Here we compare 17 point defects in crystals that contain molybdenum. For each one the table gives the density of states near the Fermi level and distance to the site's neighbours. The values come from rev-vdW-DF2 calculations in VASP 6.6.1.

```json
[
  {"crystal": "NbMoSe2S2", "crystal structure": "P-6m2", "defect": "Sb-doped, cell of 24 atoms", "DOS within 0.4 eV of the Fermi level (states/eV per atom)": 0.615, "mean distance to neighbours (Å)": 2.708},
  {"crystal": "TiMoSe4", "crystal structure": "P-6m2", "defect": "Al-doped, cell of 24 atoms", "DOS within 0.4 eV of the Fermi level (states/eV per atom)": 0.610, "mean distance to neighbours (Å)": 2.583},
  {"crystal": "VMoTe3Se", "crystal structure": "P3m1", "defect": "Sb-doped, cell of 24 atoms", "DOS within 0.4 eV of the Fermi level (states/eV per atom)": 0.581, "mean distance to neighbours (Å)": 2.761},
  {"crystal": "TaMoS4", "crystal structure": "P-6m2", "defect": "Cl-doped, cell of 24 atoms", "DOS within 0.4 eV of the Fermi level (states/eV per atom)": 0.463, "mean distance to neighbours (Å)": 2.497},
  {"crystal": "Mo2Te3Se", "crystal structure": "Pm", "defect": "16.7% Bi", "DOS within 0.4 eV of the Fermi level (states/eV per atom)": 0.457, "mean distance to neighbours (Å)": 2.872},
  {"crystal": "TaMoTeSe3", "crystal structure": "P3m1", "defect": "P-doped, cell of 24 atoms", "DOS within 0.4 eV of the Fermi level (states/eV per atom)": 0.447, "mean distance to neighbours (Å)": 2.444},
  {"crystal": "WMoTe3Se", "crystal structure": "Pm", "defect": "8.33% Bi", "DOS within 0.4 eV of the Fermi level (states/eV per atom)": 0.401, "mean distance to neighbours (Å)": 2.885},
  {"crystal": "VMoS4", "crystal structure": "P-6m2", "defect": "Sb-doped, cell of 24 atoms", "DOS within 0.4 eV of the Fermi level (states/eV per atom)": 0.381, "mean distance to neighbours (Å)": 2.554},
  {"crystal": "Nb2WMoS8", "crystal structure": "P-6m2", "defect": "Sb-doped, cell of 36 atoms", "DOS within 0.4 eV of the Fermi level (states/eV per atom)": 0.381, "mean distance to neighbours (Å)": 2.967},
  {"crystal": "TaMo3Se8", "crystal structure": "P-6m2", "defect": "Br-doped, cell of 36 atoms", "DOS within 0.4 eV of the Fermi level (states/eV per atom)": 0.378, "mean distance to neighbours (Å)": 2.639},
  {"crystal": "Mo4Te5Se3", "crystal structure": "Pm", "defect": "20% P", "DOS within 0.4 eV of the Fermi level (states/eV per atom)": 0.370, "mean distance to neighbours (Å)": 2.418},
  {"crystal": "MoSnSe4", "crystal structure": "P-6m2", "defect": "Sb-doped, cell of 24 atoms", "DOS within 0.4 eV of the Fermi level (states/eV per atom)": 0.360, "mean distance to neighbours (Å)": 2.787},
  {"crystal": "NbW2MoSe8", "crystal structure": "P-6m2", "defect": "12.5% Bi", "DOS within 0.4 eV of the Fermi level (states/eV per atom)": 0.356, "mean distance to neighbours (Å)": 2.776},
  {"crystal": "WMoTe4", "crystal structure": "Pmn2_1", "defect": "6.25% As", "DOS within 0.4 eV of the Fermi level (states/eV per atom)": 0.323, "mean distance to neighbours (Å)": 2.607},
  {"crystal": "W3MoTe8", "crystal structure": "Pm", "defect": "6.25% Br", "DOS within 0.4 eV of the Fermi level (states/eV per atom)": 0.287, "mean distance to neighbours (Å)": 2.792},
  {"crystal": "TiMo3S8", "crystal structure": "P-6m2", "defect": "8.33% Nb", "DOS within 0.4 eV of the Fermi level (states/eV per atom)": 0.233, "mean distance to neighbours (Å)": 2.447},
  {"crystal": "ReMo3S8", "crystal structure": "Pmm2", "defect": "12.5% As", "DOS within 0.4 eV of the Fermi level (states/eV per atom)": 0.020, "mean distance to neighbours (Å)": 2.570}
]
```

The distance to the site's neighbours neither rises nor falls in any clear way with the density of states near the Fermi level here. Group the crystals. Those that contain tungsten (5 of them) average 2.805 Å in distance to the site's neighbours. The remaining ones average 2.607 Å. The distance to the site's neighbours of Sb-doped Nb2WMoS8 is 2.967 Å. This is the largest value here. The smallest value belongs to Mo4Te5Se3 with 20% P, at 2.418 Å.